**Calculated band gap and mean nearest-neighbour distance for sheets that contain tellurium**

We calculated the band gap and mean nearest-neighbour distance of 9 sheets that contain tellurium with PBEsol, using the unnamed plane-wave code, and the results are collected in the table.

| crystal | band gap (eV) | mean nearest-neighbour distance (Å) |
|---|---|---|
| Y3SbTe6 | 1.058 | 2.953 |
| Sb2Te2Se | 0.798 | 2.930 |
| Bi5SbTe3Se6 | 0.594 | 2.895 |
| Sc3BiTe5Se | 0.669 | 2.804 |
| TiMoTe4 | 0.000 | 2.723 |
| Zr2Hf2Te4SeS3 | 0.000 | 2.647 |
| WMo2Te3Se3 | 1.373 | 2.584 |
| Nb3Te2SeS3 | 0.000 | 2.541 |
| Mo3Te3Se2S | 1.382 | 2.534 |

If we set the band gap against the mean nearest-neighbour distance, no clear pattern emerges for these crystals.